## Density and formation energy of crystals of space group Pmn2_1

We ran MACE-MPA-0+D3(BJ) in MACE 0.3.16 on 14 crystals of space group Pmn2_1. What came out is the density and formation energy you see in the table. The mean atomic mass is here for reference. It's fixed by the formula, not computed.

| crystal | density (g/cm³) | formation energy (eV/atom) | mean atomic mass (u) |
|---|---|---|---|
| AlGaS3 | 2.837 | −0.83 | 38.6 |
| Li3AsO4 | 3.129 | −2.12 | 20.0 |
| AlGaO3 | 3.399 | −2.52 | 28.9 |
| AlHO2 | 3.510 | −2.52 | 15.0 |
| ScBN2 | 3.968 | −1.29 | 20.9 |
| AlGaSe3 | 4.287 | −0.58 | 66.7 |
| GaAlAs2 | 4.486 | −0.37 | 61.6 |
| GaAlN2 | 4.734 | −1.09 | 31.2 |
| NbSbO4 | 4.885 | −2.15 | 46.4 |
| TiGeO4 | 5.092 | −2.55 | 30.7 |
| Mo2SeS3 | 5.554 | −0.91 | 61.2 |
| GaInSb2 | 5.639 | −0.08 | 107.0 |
| SiPbO4 | 7.581 | −1.79 | 49.9 |
| ZnBi2O6 | 7.817 | −1.06 | 64.4 |

For the formation energy, the two ends are GaInSb2 at −0.08 eV/atom and TiGeO4 at −2.55 eV/atom. Put the formation energy next to the mean atomic mass. Mostly, when one goes up, so does the other. But look at Li3AsO4 and TiGeO4. Li3AsO4 has the higher formation energy, −2.12 eV/atom against −2.55 eV/atom. Yet its mean atomic mass is lower: 20.0 u against 30.7 u. There are 7 crystals here that contain oxygen. On average their formation energy is −2.10 eV/atom, against −0.74 eV/atom for the remaining ones.